This table holds 11 crystals that contain oxygen. The formation energy, band gap and mean nearest-neighbour distance shown for each were calculated with MS-PBEl in VASP 6.6.1.

| crystal | structure | formation energy (eV/atom) | band gap (eV) | mean nearest-neighbour distance (Å) |
|---|---|---|---|---|
| AgGeBO4 | I-4 | -1.494 | 2.0 | 1.654 |
| AgPbBO4 | I-4 | -1.065 | 0.0 | 1.697 |
| TiGeO4 | I-4m2 | -2.282 | 2.8 | 1.907 |
| ZrSnO4 | I4_1/a | -2.428 | 3.4 | 2.025 |
| ZrSn3O8 | I-42m | -1.925 | 2.0 | 2.034 |
| SrReTeO6 | P312 | -1.607 | 0.0 | 2.043 |
| BaGa2SnO6 | P4/mmm | -1.492 | 0.0 | 2.080 |
| MgVO2 | C2/m | -2.327 | 1.2 | 2.107 |
| SnO2 | fluorite | -1.347 | 0.3 | 2.210 |
| LaAuO3 | cubic perovskite | -1.343 | 0.0 | 2.244 |
| CeO2 | fluorite | -3.425 | 2.1 | 2.358 |

A larger band gap tends to come with a lower formation energy here, although the pattern is not strict. Compare SnO2 with SrReTeO6: with band gap values of 0.3 eV and 0.0 eV, the band gap of SnO2 is larger. Its formation energy, however, is higher, at -1.347 eV/atom against -1.607 eV/atom.